## Computed maximum gap near the Fermi level and maximum atomic spin moment of point defects in crystals that contain germanium

This entry collects maximum gap near the Fermi level and maximum atomic spin moment of 6 point defects in crystals that contain germanium, each obtained with LDA in CP2K 2026.2. All crystal structures are those relaxed with r2SCAN before the present runs.

| crystal | crystal structure | defect | max. gap near the Fermi level (eV) | max. spin moment of an atom (μB) |
|---|---|---|---|---|
| ZrGeO4 | P4/nbm | In-doped, cell of 24 atoms | 3.4 | 0.12 |
| Si5GeN8 | I-4 | 20% Al | 3.1 | 0.15 |
| GeS2 | Fdd2 | In-doped, cell of 36 atoms | 2.1 | 0.14 |
| Ge2SiN4 | I-42d | V-doped, cell of 28 atoms | 1.5 | 1.01 |
| Ge3N4 | P31c | S-doped, cell of 28 atoms | 1.4 | 0.47 |
| GeSnO4 | P2/c | Sn vacancy, cell of 23 atoms | 1.1 | 0.67 |

Where the maximum atomic spin moment is larger, the maximum gap near the Fermi level is mostly smaller. The tendency does not hold for Si5GeN8 with 20% Al and In-doped GeS2. With a larger maximum atomic spin moment (0.15 μB against 0.14 μB), Si5GeN8 with 20% Al still has a larger maximum gap near the Fermi level (3.1 eV against 2.1 eV). The maximum gaps near the Fermi level span 1.1 eV (the Sn vacancy in GeSnO4) to 3.4 eV (In-doped ZrGeO4).